### Table: work function, mean nearest-neighbour distance and surface energy of films that contain tungsten

Listed below are the work function, mean nearest-neighbour distance and surface energy of 8 films that contain tungsten, as calculated with r2SCAN in GPAW.

```json
[
  {"crystal": "NbW(010)", "crystal structure": "Cmmm", "film": "6.8 Å", "work function (eV)": 4.747, "mean nearest-neighbour distance (Å)": 2.747, "surface energy (J/m²)": 2.925},
  {"crystal": "ReW3(010)", "crystal structure": "Immm", "film": "6.6 Å", "work function (eV)": 4.902, "mean nearest-neighbour distance (Å)": 2.668, "surface energy (J/m²)": 3.362},
  {"crystal": "WMo(010)", "crystal structure": "Cmme", "film": "4.5 Å", "work function (eV)": 4.500, "mean nearest-neighbour distance (Å)": 2.578, "surface energy (J/m²)": 3.097},
  {"crystal": "WMoSi4(010)", "crystal structure": "Cmmm", "film": "11.7 Å", "work function (eV)": 4.543, "mean nearest-neighbour distance (Å)": 2.545, "surface energy (J/m²)": 2.530},
  {"crystal": "VWSi2Ge2(110)", "crystal structure": "P4/mmm", "film": "9.1 Å", "work function (eV)": 4.223, "mean nearest-neighbour distance (Å)": 2.540, "surface energy (J/m²)": 2.057},
  {"crystal": "WSi2(0001)", "crystal structure": "P6_222", "film": "4.4 Å", "work function (eV)": 4.393, "mean nearest-neighbour distance (Å)": 2.530, "surface energy (J/m²)": 2.190},
  {"crystal": "W2Si3Ge(010)", "crystal structure": "Amm2", "film": "6.9 Å", "work function (eV)": 4.331, "mean nearest-neighbour distance (Å)": 2.520, "surface energy (J/m²)": 2.221},
  {"crystal": "W2MoSi6(001)", "crystal structure": "C222", "film": "13.2 Å", "work function (eV)": 4.198, "mean nearest-neighbour distance (Å)": 2.500, "surface energy (J/m²)": 2.081}
]
```

ReW3(010) has the highest surface energy of all entries (3.362 J/m²), while VWSi2Ge2(110) has the lowest (2.057 J/m²). In most cases, the crystal with the larger work function also has the higher surface energy. This does not hold for NbW(010) and WMo(010). The work function of NbW(010) is larger (4.747 eV against 4.500 eV), but its surface energy of 2.925 J/m² is lower than the 3.097 J/m² of WMo(010). The mean surface energy is 2.216 J/m² for the 5 crystals that contain silicon and 3.128 J/m² for all others.